The Fermi velocities given here for 8 crystals of two elements come from PW91 calculations in Elk. Structures had been relaxed with PBE before these calculations. Mean atomic mass is derived from composition and is not a calculated result.

```
crystal    structure  mean atomic mass (u)  mean Fermi velocity (×10⁵ m/s)
ReO3       ReO3 type                  58.6                             8.5
AlAg            R-3m                  67.4                            10.3
ZrAs       rock salt                  83.1                             7.1
TiTa            Cmmm                 114.4                             3.5
TiTa         WC type                 114.4                             3.1
TiTa       CsCl type                 114.4                             3.7
TaAs        wurtzite                 127.9                             2.4
TaAs     zinc blende                 127.9                             2.8
```

The Fermi velocity ranges from 2.4 ×10⁵ m/s for TaAs (wurtzite) to 10.3 ×10⁵ m/s for AlAg. Crystals with a higher Fermi velocity mostly have a lower mean atomic mass. AlAg is an exception: its Fermi velocity is higher than that of ReO3 (10.3 ×10⁵ m/s against 8.5 ×10⁵ m/s), yet its mean atomic mass is higher (67.4 u against 58.6 u). Crystals that contain tantalum (5 in the table) average 3.1 ×10⁵ m/s in Fermi velocity, the remaining ones 8.6 ×10⁵ m/s.